### A table of distance to the site's neighbours, substitution energy and change in volume per atom for point defects in crystals that contain nitrogen

Every value in the table below is a calculated one: VASP 6.6.1 was used with PBE to obtain the distance to the site's neighbours, substitution energy and change in volume per atom of 11 point defects in crystals that contain nitrogen.

```
crystal     crystal structure                                                             defect  mean distance to neighbours (Å)  substitution energy (eV)  change in volume (%)
YScGaN3                  P3m1  O-doped, −3% biaxial strain in the (0001) plane, cell of 24 atoms                           2.3188                     -2.97                 0.562
Si3Ge3N8                   Pm                                         Al-doped, cell of 28 atoms                           1.8386                     -1.26                 1.792
Mg2SiSnN4                  C2                                         Bi-doped, cell of 32 atoms                           2.2443                      2.56                 1.801
Zn3Si2GeN6               P31m                                         In-doped, cell of 36 atoms                           2.1634                      2.38                 2.610
HfTiN2                   P3m1                                         Zr-doped, cell of 48 atoms                           2.2711                      0.04                 0.173
InN                  wurtzite                                          O-doped, cell of 36 atoms                           2.2621                     -2.62                 0.628
TaNbN2                   Imm2                                         Zr-doped, cell of 36 atoms                           2.2798                     -0.24                 0.631
TaW2N3                  P-6m2                                          C-doped, cell of 24 atoms                           2.1811                     -0.79                 0.129
TaNb3N4                 P-6m2                                          W-doped, cell of 32 atoms                           2.2071                      1.51                -0.426
GaAlN2                    R3m                                         Zn-doped, cell of 28 atoms                           2.0244                      2.45                 0.339
Hf6CN5                  P-3m1                                          O-doped, cell of 36 atoms                           2.3718                     -1.30                 0.177
```

In this table the change in volume per atom and the distance to the site's neighbours show no clear relation to each other. The change in volume per atom ranges from -0.426 % for W-doped TaNb3N4 up to 2.610 % for In-doped Zn3Si2GeN6. Taking the mean change in volume per atom of the 3 crystals that contain silicon gives 2.068 %, and the same mean for all the others gives 0.277 %. Two conventions apply to the defects: they are neutral, and their energies are for atoms exchanged with the pure elements.